## Band gap and effective electron mass for a set of crystals of space group Cm that contain oxygen

We calculated the band gap and effective electron mass for 6 crystals of space group Cm that contain oxygen and collected the results in the table below. The method was PBE+D3, and the program was SIESTA 5.4.2. All structures had been relaxed with PBEsol before we ran the calculations described here. The mean atomic mass in the table was not a result of the calculations. It followed directly from the chemical formula.

```
crystal,band gap (eV),mean atomic mass (u),electron mass (mₑ)
ZnSiO3,1.10,28.29,0.316
ZnCdSi2O6,1.41,33.00,0.303
MgSiO3,1.51,20.08,0.392
AlGa2InO6,2.32,37.72,0.259
In2SiGeO7,2.41,40.21,0.292
AlGa3O6,2.64,33.21,0.274
```

When we sorted the crystals by mean atomic mass, the effective electron mass mostly went the other way: where the mean atomic mass was higher, the effective electron mass was usually smaller. The trend did not hold for every pair. In2SiGeO7 had the higher mean atomic mass (40.21 u against 37.72 u), yet its effective electron mass (0.292 mₑ) was larger than that of AlGa2InO6 (0.259 mₑ).